Maximum shift of a host atom, gap between filled and empty levels and outward shift of the neighbours in a set of point defects in crystals that contain selenium

The table below lists the maximum shift of a host atom, gap between filled and empty levels and outward shift of the neighbours of 13 point defects in crystals that contain selenium, all calculated with PBE+D3(BJ) in VASP.

| crystal | crystal structure | defect | max. shift of a host atom (Å) | gap between filled and empty levels (eV) | mean outward shift of neighbours (Å) |
|---|---|---|---|---|---|
| Bi4Se3 | R-3m | Bi vacancy (next to 3 Bi and 3 Se), cell of 27 atoms | 0.31 | 0.00 | -0.2 |
| Sb2Te2Se | R3m | Sb-on-Te antisite (3-fold site), cell of 35 atoms | 0.16 | 0.00 | -0.1 |
| BiSeI | Pnma | I vacancy, cell of 23 atoms | 0.17 | 0.00 | -0.1 |
| TiSn3Se3S5 | P3m1 | S-on-Sn antisite (site 1 of 3), cell of 36 atoms | 0.12 | 0.28 | -0.1 |
| HfSnSe3S | P3m1 | S-on-Hf antisite, cell of 24 atoms | 0.14 | 0.55 | -0.1 |
| BiSbTe2Se | Cm | Bi vacancy (next to 1 Se and 5 Te), cell of 29 atoms | 0.45 | 0.00 | -0.1 |
| ZrHf3Se8 | C2/m | Hf vacancy (site 2 of 2), cell of 23 atoms | 0.08 | 0.00 | 0.0 |
| Sn2Se3S | P3m1 | Se-on-Sn antisite (next to 6 Se), cell of 24 atoms | 0.04 | 0.60 | 0.0 |
| WMoSe4 | Pmma | Mo-on-W antisite, cell of 24 atoms | 0.01 | 0.77 | 0.0 |
| WMo3Se4S4 | P3m1 | S vacancy (site 2 of 4), cell of 35 atoms | 0.09 | 0.12 | 0.0 |
| W2Se3S | C2/m | Se-on-S antisite, cell of 24 atoms | 0.04 | 0.83 | 0.0 |
| W2Mo2Se3S5 | P3m1 | Se-on-S antisite (site 3 of 5), cell of 36 atoms | 0.05 | 0.64 | 0.0 |
| Mo2TeSe3 | Pmn2_1 | Te-on-Se antisite (site 2 of 3), cell of 24 atoms | 0.08 | 0.64 | 0.0 |

Among the crystals, 3 contain bismuth. Their mean gap between filled and empty levels is 0.00 eV, whereas that of the others is 0.44 eV. There is an inverse tendency here: a larger maximum shift of a host atom usually comes with a smaller gap between filled and empty levels. The S-on-Hf antisite in HfSnSe3S does not fit this tendency: its maximum shift of a host atom is larger than that of the Hf vacancy in ZrHf3Se8 (0.14 Å against 0.08 Å), yet its gap between filled and empty levels is larger (0.55 eV against 0.00 eV).